## Calculated outward shift of the neighbours, gap between filled and empty levels and maximum shift of a host atom for point defects in crystals that contain sulfur

The table lists outward shift of the neighbours, gap between filled and empty levels and maximum shift of a host atom for 10 point defects in crystals that contain sulfur, calculated at the LDA level with CP2K.

| crystal | crystal structure | defect | mean outward shift of neighbours (Å) | gap between filled and empty levels (eV) | max. shift of a host atom (Å) |
|---|---|---|---|---|---|
| ZnCd3S4 | Cm | S-on-Cd antisite (site 2 of 3), cell of 32 atoms | 0.181 | 0.9 | 1.616 |
| Sn2SeS3 | Pm | Sn vacancy (next to 5 S and 1 Se), cell of 23 atoms | -0.033 | 0.1 | 0.673 |
| ZnCdSeS | R3m | Zn-on-Cd antisite, cell of 28 atoms | -0.164 | 1.0 | 0.178 |
| PbSnS2 | Amm2 | Sn-on-S antisite (5-fold site), cell of 24 atoms | 0.037 | 0.0 | 0.153 |
| SnS2 | CdI2 type | S-on-Sn antisite, −2.4% biaxial strain in the (0001) plane, cell of 27 atoms | -0.102 | 1.2 | 0.110 |
| MgCdSeS | R3m | S-on-Se antisite, cell of 28 atoms | -0.083 | 1.2 | 0.104 |
| Sn3SeS2 | P-3m1 | Sn-on-S antisite, cell of 24 atoms | 0.018 | 0.0 | 0.098 |
| ZrSnS4 | P-3m1 | S-on-Sn antisite, cell of 24 atoms | -0.087 | 0.5 | 0.089 |
| Al4Te2SeS | P3m1 | Se-on-S antisite, cell of 32 atoms | 0.059 | 0.7 | 0.060 |
| Pb4SeS3 | Pm-3m | Se-on-S antisite, cell of 32 atoms | 0.044 | 0.1 | 0.045 |

The maximum shift of a host atom and the gap between filled and empty levels show no clear relation in this table. The S-on-Cd antisite in ZnCd3S4 has the largest maximum shift of a host atom in the table (1.616 Å), and the Se-on-S antisite in Pb4SeS3 has the smallest maximum shift of a host atom (0.045 Å). The 3 crystals that contain cadmium have a mean maximum shift of a host atom of 0.633 Å, the others one of 0.175 Å.